The rows hold 13 crystals of space group Cm. Their density and mean nearest-neighbour distance are calculated values, obtained with PBE+D3(BJ) in GPAW. Mean atomic masses follow from the formulas. They are not results of the calculations. Some of these crystals exist only on paper. Calculations of this kind do not show which ones can be made.

| crystal | density (g/cm³) | mean atomic mass (u) | mean nearest-neighbour distance (Å) |
|---|---|---|---|
| ReW2S6 | 8.1 | 83 | 2.401 |
| W2MoSe3S3 | 7.9 | 89 | 2.447 |
| Bi2Sb2Te3Se3 | 7.3 | 128 | 2.831 |
| ZrHf2TeSe5 | 7.1 | 108 | 2.680 |
| Bi3SbTe3S3 | 7.0 | 123 | 2.823 |
| BiSb3Te5Se | 6.9 | 129 | 3.004 |
| AlInTe3 | 6.0 | 105 | 2.768 |
| In6Se5S | 5.4 | 93 | 2.624 |
| NbWSn2S8 | 5.2 | 64 | 2.442 |
| Cd4SeS3 | 5.0 | 78 | 2.544 |
| HfNbSn2S8 | 4.9 | 64 | 2.511 |
| Al2Ga3As5 | 4.6 | 64 | 2.459 |
| AlB5PN5 | 2.1 | 15 | 1.520 |

No crystal in the table exceeds BiSb3Te5Se in mean nearest-neighbour distance, at 3.004 Å. None falls below AlB5PN5, at 1.520 Å. Crystals with a larger mean nearest-neighbour distance tend to have a higher mean atomic mass. HfNbSn2S8 and ReW2S6 go against this. HfNbSn2S8 has the larger mean nearest-neighbour distance (2.511 Å against 2.401 Å) but the lower mean atomic mass (64 u against 83 u).